Table of shear modulus, elastic constant C13 and volume per atom for crystals that contain magnesium

The table below lists the shear modulus, elastic constant C13 and volume per atom of 7 crystals that contain magnesium, calculated with PET-MAD-S 1.6 in UPET. No calculation is needed for the mean atomic mass, which is fixed by the formula of each crystal.

| crystal | structure | shear modulus (GPa) | C13 (GPa) | mean atomic mass (u) | volume per atom (Å³) |
|---|---|---|---|---|---|
| MgO | wurtzite | 44.1 | 97.53 | 20.2 | 11.8 |
| Li2MgCd | P6_3/mmc | 5.7 | 5.04 | 37.6 | 21.0 |
| Mg3TeS2 | P31m | 17.6 | 34.02 | 44.1 | 25.9 |
| Mg4GaSb | R-3m | 32.1 | 24.03 | 48.1 | 24.0 |
| MgV3Cu3Pd | P4mm | 47.4 | 111.55 | 59.3 | 13.6 |
| MgZnSnSe4 | I-4 | 17.6 | 27.90 | 74.9 | 27.2 |
| Lu2Mg | R32 | 12.0 | 21.11 | 124.7 | 26.5 |

The highest shear modulus in the table is found for MgV3Cu3Pd (47.4 GPa), and the lowest shear modulus for Li2MgCd (5.7 GPa). Elastic constant C13 and shear modulus follow each other loosely: the crystals with a higher elastic constant C13 are mostly those with a higher shear modulus. A counterexample is given by Mg3TeS2 and Mg4GaSb. Although Mg3TeS2 has the higher elastic constant C13 (34.02 GPa against 24.03 GPa), a lower shear modulus is obtained for it (17.6 GPa against 32.1 GPa).